# Calculated maximum atomic spin moment and distance to the site's neighbours for point defects in crystals that contain nickel

For 10 point defects in crystals that contain nickel we calculated the maximum atomic spin moment and distance to the site's neighbours with PBEsol in the unnamed code, and the table collects the results.

| crystal | crystal structure | defect | max. spin moment of an atom (μB) | mean distance to neighbours (Å) |
|---|---|---|---|---|
| Ni8Ge | I4/mmm | Cu-doped, cell of 27 atoms | 0.322 | 2.4731 |
| CoNiPt2 | Cmmm | 25% Fe | 3.010 | 2.6416 |
| Al4CoNi3 | P4/mmm | Au-doped, cell of 64 atoms | 0.496 | 2.5739 |
| Co3NiB2 | Cmmm | Fe-doped, cell of 36 atoms | 1.898 | 2.4355 |
| Ni5Pd2Pt | P4/mmm | 25% Fe | 2.874 | 2.5306 |
| Fe7Co4Ni3 | P4/mmm | 14.3% Cu | 2.760 | 2.5902 |
| AlNi3 | Cu3Au type | Fe-doped, cell of 32 atoms | 2.632 | 2.4981 |
| Ni3Pt4 | Cm | 8.33% Ag | 0.782 | 2.7026 |
| MnNi | CsCl type | Co-doped, cell of 32 atoms | 3.423 | 2.4882 |
| FeNi3 | Cu3Au type | Rh-doped, cell of 32 atoms | 2.909 | 2.5029 |

In this table there is no clear connection between the distance to the site's neighbours and the maximum atomic spin moment. If you scan the distance to the site's neighbours column, the top value belongs to Ni3Pt4 with 8.33% Ag with 2.7026 Å and the bottom value to Fe-doped Co3NiB2 with 2.4355 Å. The 3 crystals that contain platinum have a mean distance to the site's neighbours of 2.6249 Å. For the rest, the mean is 2.5088 Å.